This table gathers calculated change in volume per atom and distance to the site's neighbours for 13 point defects in crystals that contain tantalum. The calculations were done in MACE 0.3.16 with MACE-MPA-0.

<table>
<tr><th>crystal</th><th>crystal structure</th><th>defect</th><th>change in volume (%)</th><th>mean distance to neighbours (Å)</th></tr>
<tr><td>Ta2WMo</td><td>C2/m</td><td>12.5% Bi</td><td>1.16</td><td>2.897</td></tr>
<tr><td>TaNb2Al12Mo</td><td>Pmmm</td><td>8.33% Ge</td><td>-0.23</td><td>2.807</td></tr>
<tr><td>Ta</td><td>bcc</td><td>3.12% Mn</td><td>-1.44</td><td>2.774</td></tr>
<tr><td>TaP</td><td>WC type</td><td>12.5% Te, −1.2% biaxial strain in the (0001) plane</td><td>2.76</td><td>2.653</td></tr>
<tr><td>CaTa4O11</td><td>P6_322</td><td>S-doped, cell of 32 atoms</td><td>1.82</td><td>2.442</td></tr>
<tr><td>Ta2Nb3N5</td><td>C2</td><td>6.67% As</td><td>4.09</td><td>2.418</td></tr>
<tr><td>TiTaO4</td><td>I4_1md</td><td>Pb-doped, cell of 36 atoms</td><td>4.83</td><td>2.404</td></tr>
<tr><td>TiTa3C3</td><td>R3m</td><td>4.76% P</td><td>1.35</td><td>2.348</td></tr>
<tr><td>Ti3Ta3Al2C4</td><td>P3m1</td><td>11.1% Hf</td><td>1.33</td><td>2.244</td></tr>
<tr><td>TiTaC</td><td>Imma</td><td>6.25% Sc</td><td>0.40</td><td>2.238</td></tr>
<tr><td>Ta2W3N5</td><td>P-6m2</td><td>6.67% C</td><td>0.38</td><td>2.224</td></tr>
<tr><td>NaLiTaNbO6</td><td>R3</td><td>Mg-doped, cell of 40 atoms</td><td>0.02</td><td>2.159</td></tr>
<tr><td>TaNbO5</td><td>Pmc2_1</td><td>Mo-doped, cell of 28 atoms</td><td>0.66</td><td>1.927</td></tr>
</table>

Of the crystals in the table, Pb-doped TiTaO4 has the largest change in volume per atom, at 4.83 %, and Ta with 3.12% Mn has the smallest change in volume per atom, at -1.44 %. For these crystals, the distance to the site's neighbours and the change in volume per atom seem to vary independently of each other. With distances to the site's neighbours of 2.442 Å and 2.404 Å, S-doped CaTa4O11 and Pb-doped TiTaO4 are nearly alike in this respect, yet the change in volume per atom of S-doped CaTa4O11 is 1.82 % and that of Pb-doped TiTaO4 is 4.83 %.